The table lists the density of states near the Fermi level and defect formation energy of 14 point defects in crystals that contain nitrogen, calculated with PBE in VASP.

| crystal | crystal structure | defect | DOS within 0.4 eV of the Fermi level (states/eV per atom) | defect formation energy (eV) |
|---|---|---|---|---|
| Ti4C3N | R-3m | N-on-C antisite (site 2 of 2), cell of 32 atoms | 0.254 | -1.9 |
| TaMoN2 | P6_3/mmc | Ta-on-Mo antisite, cell of 32 atoms | 0.289 | -1.2 |
| TaW2Mo2N5 | P-6m2 | N vacancy (next to 6 W), cell of 39 atoms | 0.446 | -0.2 |
| HfTi2N3 | P-3m1 | Ti-on-Hf antisite, cell of 24 atoms | 0.402 | 0.0 |
| AlGaAsN | P3m1 | H interstitial, cell of 37 atoms | 0.154 | 0.0 |
| ZrTiN2 | R-3m | Zr-on-Ti antisite, cell of 32 atoms | 0.370 | 0.0 |
| Hf4CN3 | Cmmm | C-on-N antisite (site 2 of 2), cell of 32 atoms | 0.256 | 1.2 |
| Ga2AsN | P3m1 | As interstitial, cell of 37 atoms | 0.185 | 1.6 |
| ZrTiInN | P-6m2 | In vacancy (next to 6 In and 6 Ti), cell of 31 atoms | 0.577 | 2.2 |
| Zr4HfN5 | C2/m | Zr vacancy (site 1 of 2), cell of 29 atoms | 0.259 | 2.4 |
| Ta6C2N | P312 | Ta vacancy, cell of 26 atoms | 0.413 | 4.1 |
| HfTiN2 | P-6m2 | B interstitial, cell of 37 atoms | 0.326 | 4.2 |
| Ta2NbCN2 | Pm | Ta vacancy (3-fold site), cell of 35 atoms | 0.289 | 5.1 |
| Ti4CN3 | R-3m | Ti vacancy (next to 3 C and 3 N), cell of 31 atoms | 0.328 | 5.3 |

Among the listed crystals, density of states near the Fermi level is highest for the In vacancy in ZrTiInN (0.577 states/eV per atom) and lowest for the H interstitial in AlGaAsN (0.154 states/eV per atom). No correlation between density of states near the Fermi level and defect formation energy can be identified from these values. The 3 crystals that contain zirconium have a mean density of states near the Fermi level of 0.402 states/eV per atom, against 0.304 states/eV per atom for the remainder. Density of states near the Fermi level is almost the same for the N-on-C antisite in Ti4C3N and the C-on-N antisite in Hf4CN3 (0.254 states/eV per atom, 0.256 states/eV per atom), whereas their defect formation energy values are -1.9 eV and 1.2 eV.